This table holds 12 crystals that contain zirconium. Its columns give the mean nearest-neighbour distance and formation energy. All values came from SevenNet-0 calculations in SevenNet 0.13.0.

```
crystal	structure	mean nearest-neighbour distance (Å)	formation energy (eV/atom)
Zr2Hf2C	P4/mmm	2.476	-0.385
Zr2TiMoSi8	P2	2.573	-0.573
ZrNb2C3	P-3m1	2.276	-0.664
Zr3HfSe8	I-42m	2.750	-1.176
Zr4HfC2N3	R-3m	2.303	-1.444
ZrSn3O6	P4/mmm	2.227	-1.804
EuZrS2F2	P4mm	2.510	-2.542
BaSrZrNbO6	F-43m	2.238	-3.000
ZrTi3O8	Pm	1.876	-3.109
ZrHfTi2O8	I-4	1.909	-3.265
ZrO2	rutile	2.130	-3.334
Lu2Zr2O7	Fd-3m	2.144	-3.432
```

The mean nearest-neighbour distance ranged from 1.876 Å for ZrTi3O8 to 2.750 Å for Zr3HfSe8. Mean nearest-neighbour distance and formation energy tended to rise together. A larger mean nearest-neighbour distance usually came with a higher formation energy.

The tendency failed for Zr3HfSe8 and Zr2Hf2C. Zr3HfSe8 had a larger mean nearest-neighbour distance (2.750 Å against 2.476 Å). But its formation energy of -1.176 eV/atom was lower than the -0.385 eV/atom of Zr2Hf2C. EuZrS2F2 and ZrNb2C3 also broke the trend. The mean nearest-neighbour distance of EuZrS2F2 was 2.510 Å, and that of ZrNb2C3 was 2.276 Å. So EuZrS2F2 had the larger mean nearest-neighbour distance. Even so, its formation energy of -2.542 eV/atom was lower than the -0.664 eV/atom of ZrNb2C3. The mean nearest-neighbour distance was almost equal for Zr2Hf2C (2.476 Å) and EuZrS2F2 (2.510 Å). The formation energy was not: -0.385 eV/atom and -2.542 eV/atom.